## Crystals of space group Amm2 and their calculated density of states near the Fermi level, density and mean nearest-neighbour distance

Collected here are the density of states near the Fermi level, density and mean nearest-neighbour distance of 16 crystals of space group Amm2. None of the values is taken from experiment, since each was obtained in a PBEsol calculation with SIESTA 5.4.2.

<table>
<tr><th>crystal</th><th>DOS within 0.2 eV of the Fermi level (states/eV per atom)</th><th>density (g/cm³)</th><th>mean nearest-neighbour distance (Å)</th></tr>
<tr><td>InAgAu2</td><td>0.30</td><td>14.359</td><td>2.89</td></tr>
<tr><td>TaRe2WP4</td><td>0.49</td><td>12.429</td><td>2.44</td></tr>
<tr><td>LaHfCoAu</td><td>0.82</td><td>11.837</td><td>2.58</td></tr>
<tr><td>W2Si3Ge</td><td>0.12</td><td>10.469</td><td>2.62</td></tr>
<tr><td>Cu5AuSn2</td><td>0.26</td><td>10.439</td><td>2.63</td></tr>
<tr><td>TaNb2WP4</td><td>0.32</td><td>9.189</td><td>2.49</td></tr>
<tr><td>YVCoAu</td><td>0.66</td><td>8.999</td><td>2.46</td></tr>
<tr><td>Zr2TiTaN2</td><td>0.44</td><td>8.562</td><td>2.14</td></tr>
<tr><td>Al3NiCuRu3</td><td>0.91</td><td>8.236</td><td>2.53</td></tr>
<tr><td>In3Cu2Sn</td><td>0.37</td><td>8.012</td><td>2.83</td></tr>
<tr><td>TiAl3CuPt</td><td>0.45</td><td>7.435</td><td>2.68</td></tr>
<tr><td>CaNb2PbO6</td><td>0.31</td><td>6.860</td><td>2.14</td></tr>
<tr><td>TiTaAl4</td><td>0.42</td><td>5.936</td><td>2.71</td></tr>
<tr><td>AlB3Sb2P2</td><td>0.15</td><td>4.477</td><td>2.13</td></tr>
<tr><td>TaVS5</td><td>0.61</td><td>4.014</td><td>2.32</td></tr>
<tr><td>Mg4SiGe3</td><td>0.34</td><td>3.722</td><td>2.79</td></tr>
</table>

Across this table, the mean nearest-neighbour distance and the density show no clear relation to each other.